Germanium vacancies: outward shift of the neighbours and density of states near the Fermi level

Using PBEsol in GPAW 26.7.0, we obtained the outward shift of the neighbours and density of states near the Fermi level of 6 germanium vacancies. The table shows them.

\begin{tabular}{lrrrr}
\hline
crystal & crystal structure & defect & mean outward shift of neighbours (Å) & DOS within 0.4 eV of the Fermi level (states/eV per atom) \\
\hline
Nb2Mo2Si5Ge3 & Amm2 & Ge vacancy (site 3 of 3), cell of 35 atoms & 0.0 & 0.395 \\
HfTa2Ge6 & C222 & Ge vacancy (next to 5 Ge, 3 Hf and 2 Ta), cell of 35 atoms & 0.0 & 0.334 \\
HfGe2 & Cmcm & Ge vacancy (8-fold site), cell of 29 atoms & -0.1 & 0.278 \\
SiGe2C & Cm & Ge vacancy (next to 4 Ge), cell of 31 atoms & -0.3 & 0.098 \\
Ge & I4\_1/amd & Ge vacancy, +0.5\% biaxial strain in the (001) plane, cell of 31 atoms & -0.4 & 0.232 \\
Si4Ge4SnC & Cm & Ge vacancy (site 4 of 4), cell of 29 atoms & -0.6 & 0.267 \\
\hline
\end{tabular}

The highest density of states near the Fermi level in the table belongs to the Ge vacancy in Nb2Mo2Si5Ge3 (0.395 states/eV per atom). The lowest density of states near the Fermi level belongs to the Ge vacancy in SiGe2C (0.098 states/eV per atom). The outward shift of the neighbours largely follows the density of states near the Fermi level. Crystals with a higher density of states near the Fermi level mostly show a larger outward shift of the neighbours. An exception is the Ge vacancy in Si4Ge4SnC. Its density of states near the Fermi level of 0.267 states/eV per atom is higher than the 0.098 states/eV per atom of the Ge vacancy in SiGe2C. Its outward shift of the neighbours of -0.6 Å is smaller than the -0.3 Å of the Ge vacancy in SiGe2C.